**Calculated lattice parameter a, estimated Vickers hardness and elastic constant C12 of crystals of space group P-4m2**

The table below gives the lattice parameter a, estimated Vickers hardness and elastic constant C12 of 6 crystals of space group P-4m2. All values were calculated with r2SCAN+rVV10 in the unnamed plane-wave code.

```
crystal  a (Å)  estimated Vickers hardness (GPa)  C12 (GPa)
GaAlSb2   4.34                                 5       21.8
Ge3Sn     4.15                                 6       22.0
GaAlAs2   4.00                                 7       27.3
SiGe3     3.95                                 9       22.6
GaAlP2    3.86                                 8       33.6
GaAlN2    3.13                                18       52.0
```

No crystal in the table exceeds the elastic constant C12 of GaAlN2, which is 52.0 GPa, and none falls below that of GaAlSb2, which is 21.8 GPa. On the whole, a larger lattice parameter a goes together with a lower elastic constant C12 in this table. Compare GaAlAs2 with SiGe3. The lattice parameter a of GaAlAs2 is larger (4.00 Å against 3.95 Å), while its elastic constant C12 is higher (27.3 GPa against 22.6 GPa), contrary to the tendency.